Calculated maximum zone-centre phonon frequency without LO shift and Young's modulus for crystals of space group Pnnm

Below are the maximum zone-centre phonon frequency without LO shift and Young's modulus of 10 crystals of space group Pnnm. The calculations used PBEsol as implemented in the unnamed plane-wave code.

```
crystal,"max. phonon at Γ, no LO shift (cm⁻¹)",Young's modulus (GPa)
CaBr2,211.0,26.76
CaCl2,247.4,31.21
MgCl2,316.7,55.02
CaF2,426.9,63.97
MgNb2S4,434.5,146.10
Pt2B,603.6,171.56
HfMoN2,608.8,474.19
NbMoN2,621.3,502.36
TiMoN2,647.4,530.77
VMoN2,707.1,576.93
```

There is no exception here: sorting by maximum zone-centre phonon frequency without LO shift reproduces the order by Young's modulus exactly.